The band gap and effective hole mass shown here were calculated for 6 crystals of space group P-1 with the unnamed plane-wave code at the PBE+D3(BJ) level. Mean atomic mass follows from the formula alone and is not a result of the calculations.

| crystal | band gap (eV) | mean atomic mass (u) | hole mass (mₑ) |
|---|---|---|---|
| Cd3Br2Cl4 | 2.99 | 71 | 1.25 |
| ZrHf2PtS8 | 0.50 | 75 | 0.62 |
| SbI3F8 | 1.59 | 55 | 3.77 |
| Sn3Se2S4 | 0.85 | 71 | 0.71 |
| ZnSn3O4 | 0.89 | 61 | 1.01 |
| ZrPtS4 | 0.92 | 69 | 0.84 |

For most crystals, the larger the effective hole mass, the larger the band gap. The trend does not always hold. SbI3F8 has a larger effective hole mass than Cd3Br2Cl4 (3.77 mₑ against 1.25 mₑ), yet its band gap is smaller: 1.59 eV compared with 2.99 eV.

Crystals that contain sulfur, 3 in number, average 0.72 mₑ in effective hole mass, compared with 2.01 mₑ for the rest. No crystal in the table exceeds the effective hole mass of SbI3F8, 3.77 mₑ, and none falls below that of ZrHf2PtS8, 0.62 mₑ.